This table holds the formation energy, degree of spin polarisation near the Fermi level and maximum atomic spin moment that I calculated for 10 crystals that contain cobalt. The calculations were done with PBE in GPAW.

| crystal | formation energy (eV/atom) | degree of spin polarisation (%) | max. spin moment of an atom (μB) |
|---|---|---|---|
| MnTl2CoI6 (P-3m1) | -0.450 | 53 | 4.1 |
| MnCoO2 (I4_1/amd) | -0.864 | 41 | 3.9 |
| MnCoNi2 (F-43m) | 0.068 | 55 | 3.1 |
| NaCoCuS2 (P3m1) | -0.481 | 49 | 2.0 |
| Co2Cu (P2/m) | 0.138 | 71 | 1.7 |
| CoCuRu (Imm2) | 0.251 | 14 | 1.1 |
| Co4GeAs (P-6m2) | -0.043 | 5 | 0.5 |
| CoNiSiGe (P4mm) | -0.203 | 35 | 0.4 |
| Ba2CoNiTe4 (P4mm) | -0.870 | 9 | 0.4 |
| HfCoSi (half-Heusler) | -0.559 | 29 | 0.4 |

The largest value of formation energy in this set, 0.251 eV/atom, is that of CoCuRu. The smallest, -0.870 eV/atom, is that of Ba2CoNiTe4. Comparing the degree of spin polarisation near the Fermi level with the formation energy, I find no consistent pattern.